## Crystals of space group I4_1md: density, Poisson's ratio, shear modulus and longitudinal speed of sound

This table covers 9 crystals of space group I4_1md. It gives their density, Poisson's ratio, shear modulus and longitudinal speed of sound, calculated with r2SCAN. The program was GPAW.

```json
[
  {"crystal": "WP", "density (g/cm³)": 12.3, "Poisson's ratio": 0.28, "shear modulus (GPa)": 130.0, "longitudinal speed of sound (km/s)": 5.893},
  {"crystal": "NbP", "density (g/cm³)": 6.4, "Poisson's ratio": 0.26, "shear modulus (GPa)": 113.6, "longitudinal speed of sound (km/s)": 7.339},
  {"crystal": "NbS", "density (g/cm³)": 6.7, "Poisson's ratio": 0.27, "shear modulus (GPa)": 102.0, "longitudinal speed of sound (km/s)": 6.994},
  {"crystal": "TaS", "density (g/cm³)": 11.5, "Poisson's ratio": 0.29, "shear modulus (GPa)": 101.6, "longitudinal speed of sound (km/s)": 5.465},
  {"crystal": "TaAs", "density (g/cm³)": 12.2, "Poisson's ratio": 0.27, "shear modulus (GPa)": 99.9, "longitudinal speed of sound (km/s)": 5.123},
  {"crystal": "NbAs", "density (g/cm³)": 7.9, "Poisson's ratio": 0.27, "shear modulus (GPa)": 94.9, "longitudinal speed of sound (km/s)": 6.140},
  {"crystal": "LaAlGe", "density (g/cm³)": 5.6, "Poisson's ratio": 0.23, "shear modulus (GPa)": 50.3, "longitudinal speed of sound (km/s)": 5.057},
  {"crystal": "Ga2TeS2", "density (g/cm³)": 4.2, "Poisson's ratio": 0.21, "shear modulus (GPa)": 22.4, "longitudinal speed of sound (km/s)": 3.791},
  {"crystal": "Ga2TeSe2", "density (g/cm³)": 4.9, "Poisson's ratio": 0.21, "shear modulus (GPa)": 18.8, "longitudinal speed of sound (km/s)": 3.251}
]
```

There is a positive tendency. Where the Poisson's ratio is higher, the density is mostly higher too. An exception: TaS has a higher Poisson's ratio than WP (0.29 against 0.28). Its density is lower all the same (11.5 g/cm³ against 12.3 g/cm³). WP has the highest density in the table, 12.3 g/cm³. Ga2TeS2 has the lowest density, 4.2 g/cm³.